### Minimum direct gaps for crystals of two elements: calculated values

The table below gives the minimum direct gaps of 14 crystals of two elements, as calculated with WC+SOC in Elk. The crystal structures had been relaxed with PBEsol before these calculations were made. No calculation was needed for the mean atomic mass, since it follows from the formula.

| crystal | structure | mean atomic mass (u) | minimum direct gap (eV) |
|---|---|---|---|
| GaN | zinc blende | 41.9 | 1.696 |
| SrF2 | fluorite | 41.9 | 7.094 |
| KBr | CsCl type | 59.5 | 4.145 |
| KBr | P6_3/mmc | 59.5 | 4.275 |
| KBr | rock salt | 59.5 | 4.255 |
| CaSe | rock salt | 59.5 | 2.721 |
| BeTe | zinc blende | 68.3 | 3.300 |
| GaAs | zinc blende | 72.3 | 0.239 |
| GaAs | wurtzite | 72.3 | 0.152 |
| InP | zinc blende | 72.9 | 0.505 |
| MgTe | zinc blende | 76.0 | 2.068 |
| CdSe | wurtzite | 95.7 | 0.374 |
| ZnTe | zinc blende | 96.5 | 0.913 |
| CdTe | zinc blende | 120.0 | 0.321 |

- The minimum direct gap is largest for SrF2 (7.094 eV) and smallest for GaAs (wurtzite) (0.152 eV).
- Where the mean atomic mass is higher, the minimum direct gap is mostly smaller.
- This does not hold for ZnTe and GaAs (wurtzite). The mean atomic mass of ZnTe is higher (96.5 u against 72.3 u), but its minimum direct gap is larger, at 0.913 eV against 0.152 eV.
- For the 3 crystals that contain potassium, the mean minimum direct gap is 4.225 eV. For the remaining ones, it is 1.762 eV.